### Computed maximum atomic spin moment and band gap of single layers

For 15 single layers, the maximum atomic spin moment and band gap given below were calculated with r2SCAN using GPAW. All structures were taken after a relaxation with PBEsol.

```
crystal    max. spin moment of an atom (μB)  band gap (eV)
NiICl                                  1.48           0.89
MnBi2S4                                4.30           1.29
CrClO                                  2.74           1.72
IrRuCl6                                0.77           0.45
Ti2Br3Cl3                              0.77           0.41
VS2                                    0.97           0.43
CrWPb2Te6                              2.77           0.00
VFeI6                                  3.69           0.00
Ta2VS6                                 1.40           0.15
CrWGe2Te6                              3.03           0.24
TiCl3                                  0.77           0.34
NiBrCl                                 1.56           1.90
NbCrSe4                                2.60           0.00
CrAsSe4                                2.56           0.00
VTeSe                                  1.31           0.00
```

Although the maximum atomic spin moment of CrClO (2.74 μB) is close to that of CrWPb2Te6 (2.77 μB), their band gaps differ clearly: 1.72 eV against 0.00 eV. Knowing the maximum atomic spin moment of a crystal in this table says little about its band gap. The 6 crystals that contain chlorine have a mean maximum atomic spin moment of 1.35 μB, the others one of 2.51 μB.